### Data: mean nearest-neighbour distance and formation energy of crystals of three elements

The following 8 crystals of three elements are listed with their mean nearest-neighbour distance and formation energy, as calculated in Quantum ESPRESSO 7.5 with PBEsol.

```
crystal                mean nearest-neighbour distance (Å)  formation energy (eV/atom)
TlBiTe2 (R-3m)                                        3.19                       -0.28
FeRe2B2 (P4/mbm)                                      2.08                       -0.29
NbNiSi (half-Heusler)                                 2.43                       -0.42
CrCuS2 (R3m)                                          2.26                       -0.54
Si3Ge3N8 (C2)                                         1.76                       -0.66
YScP2 (P4/mmm)                                        2.72                       -1.57
Ba3MgS4 (Pm-3m)                                       3.08                       -1.77
BaCaS2 (R-3m)                                         2.94                       -2.14
```

For these crystals, formation energy and mean nearest-neighbour distance are not related in any evident way. The 3 crystals that contain sulfur have a mean formation energy of -1.48 eV/atom, the others one of -0.64 eV/atom.